**Table of elastic constant C33, elastic constant C44, bulk modulus and Poisson's ratio for crystals of space group R3m**

Below are 12 crystals of space group R3m with their elastic constant C33, elastic constant C44, bulk modulus and Poisson's ratio. The values come from calculations with PBE, run in SIESTA.

| crystal | C33 (GPa) | C44 (GPa) | bulk modulus (GPa) | Poisson's ratio |
|---|---|---|---|---|
| CuAgBr2 | 57.0 | 3 | 33.3 | 0.431 |
| GaAuSe2 | 61.1 | 9 | 48.2 | 0.408 |
| HgCdSe2 | 71.3 | 12 | 45.1 | 0.366 |
| ZnCuSe2 | 90.0 | 13 | 55.1 | 0.364 |
| VNiF | 100.4 | 28 | 82.0 | 0.356 |
| Zn4CdSe4S | 98.2 | 17 | 55.8 | 0.337 |
| TiSiC2 | 356.6 | 28 | 178.1 | 0.333 |
| ZnSiSb2 | 82.7 | 21 | 46.4 | 0.329 |
| HgZnTe2 | 71.5 | 15 | 39.7 | 0.324 |
| ZnGeN2 | 291.1 | 62 | 150.4 | 0.297 |
| MgGeN2 | 280.6 | 52 | 123.6 | 0.274 |
| AlInP2 | 137.4 | 33 | 68.7 | 0.268 |

The bulk modulus and the elastic constant C33 tend to rise together. A higher bulk modulus mostly goes with a higher elastic constant C33. One exception is GaAuSe2. It has a higher bulk modulus than HgZnTe2 (48.2 GPa against 39.7 GPa), but a lower elastic constant C33 (61.1 GPa against 71.5 GPa). Mean elastic constant C33 of the 4 crystals that contain selenium: 80.2 GPa. Mean elastic constant C33 of the others: 172.2 GPa.